## Table of work function and density of states near the Fermi level for films with (001) faces

r2SCAN+D3(BJ) calculations in GPAW give the work function and density of states near the Fermi level of the 7 films with (001) faces listed here. The crystal structures come from an earlier relaxation with PBEsol.

```json
[
  {"crystal": "Li9Al4(001)", "crystal structure": "C2/m", "film": "5.2 Å", "work function (eV)": 2.839, "DOS within 0.2 eV of the Fermi level (states/eV per atom)": 0.29},
  {"crystal": "Al2Cu(001)", "crystal structure": "Immm", "film": "8.3 Å", "work function (eV)": 4.174, "DOS within 0.2 eV of the Fermi level (states/eV per atom)": 0.26},
  {"crystal": "CaBi2(001)", "crystal structure": "Cmcm", "film": "4.5 Å", "work function (eV)": 3.760, "DOS within 0.2 eV of the Fermi level (states/eV per atom)": 0.80},
  {"crystal": "Cu(001)", "crystal structure": "fcc", "film": "5.3 Å", "work function (eV)": 4.651, "DOS within 0.2 eV of the Fermi level (states/eV per atom)": 0.30},
  {"crystal": "CuSn(001)", "crystal structure": "–", "film": "7 Å, Sn at the surface", "work function (eV)": 3.811, "DOS within 0.2 eV of the Fermi level (states/eV per atom)": 0.28},
  {"crystal": "GaIn2(001)", "crystal structure": "I4/mmm", "film": "18.9 Å", "work function (eV)": 4.161, "DOS within 0.2 eV of the Fermi level (states/eV per atom)": 0.38},
  {"crystal": "AlCu(001)", "crystal structure": "–", "film": "7 Å, Al at the surface", "work function (eV)": 4.496, "DOS within 0.2 eV of the Fermi level (states/eV per atom)": 0.46}
]
```

At 0.80 states/eV per atom, the density of states near the Fermi level of CaBi2(001) is the highest in the table. At 0.26 states/eV per atom, that of Al2Cu(001) is the lowest. Here the density of states near the Fermi level says little about the work function. Averaged over the 4 crystals that contain copper, the density of states near the Fermi level is 0.33 states/eV per atom, against 0.49 states/eV per atom for the others.